Listed below are 8 crystals that contain oxygen. Their c-axis lattice thermal conductivity at 300 K and elastic constant C44 were calculated in UPET with PET-OMat-S.

| crystal | structure | c-axis lattice thermal conductivity at 300 K (W/(m K)) | C44 (GPa) |
|---|---|---|---|
| Ba2HfTiO6 | P4mm | 5 | 94 |
| LiTaO3 | R3c | 8 | 89 |
| MgAlInO4 | R3m | 11 | 70 |
| MgSnO3 | R-3 | 9 | 65 |
| Ba2TiSnO6 | P4mm | 5 | 91 |
| LiSnBO4 | I-4 | 7 | 48 |
| La2O3 | P-3m1 | 3 | 55 |
| Ba2ZrTiO6 | P4mm | 4 | 87 |

- Here, knowing c-axis lattice thermal conductivity at 300 K says little about elastic constant C44.
- The highest c-axis lattice thermal conductivity at 300 K belongs to MgAlInO4 at 11 W/(m K), the lowest c-axis lattice thermal conductivity at 300 K to La2O3 at 3 W/(m K).
- Crystals that contain titanium (3 of them) average 5 W/(m K) in c-axis lattice thermal conductivity at 300 K, against 8 W/(m K) for the others.

The calculations leave open whether every crystal here can be made. Some are known only on paper.